### Films that contain lead and their calculated surface energy and mean nearest-neighbour distance

In the table below are the surface energy and mean nearest-neighbour distance of 8 films that contain lead. These values were not taken from elsewhere but calculated by us with PET-OMat-S in UPET.

```
crystal         crystal structure    film  surface energy (J/m²)  mean nearest-neighbour distance (Å)
SiPbC2(11-20)                P3m1   5.1 Å                  1.026                               1.9585
SiGe2Pb(11-20)               P3m1   4.2 Å                  0.545                               2.5254
GaIr2Pb(11-20)              P-6m2   7.9 Å                  1.044                               2.5525
MgPbSeS(11-20)                R3m   6.1 Å                  0.518                               2.5878
TiMnZnPb(110)                Pmm2   9.4 Å                  0.589                               2.7456
Pb2SeS(110)                P4/mmm  12.0 Å                  0.118                               2.8128
Pb2TeS(110)                P4/mmm   6.3 Å                  0.048                               2.8664
Pb3TeSe2(001)                Immm  19.8 Å                  0.349                               3.0296
```

The table suggests that a higher surface energy goes, more often than not, with a smaller mean nearest-neighbour distance. This tendency does not hold everywhere. GaIr2Pb(11-20) has a higher surface energy than SiPbC2(11-20) (1.044 J/m² against 1.026 J/m²), yet its mean nearest-neighbour distance of 2.5525 Å is larger than the 1.9585 Å of SiPbC2(11-20). The largest mean nearest-neighbour distance in the table belongs to Pb3TeSe2(001) (3.0296 Å), and the smallest to SiPbC2(11-20) (1.9585 Å).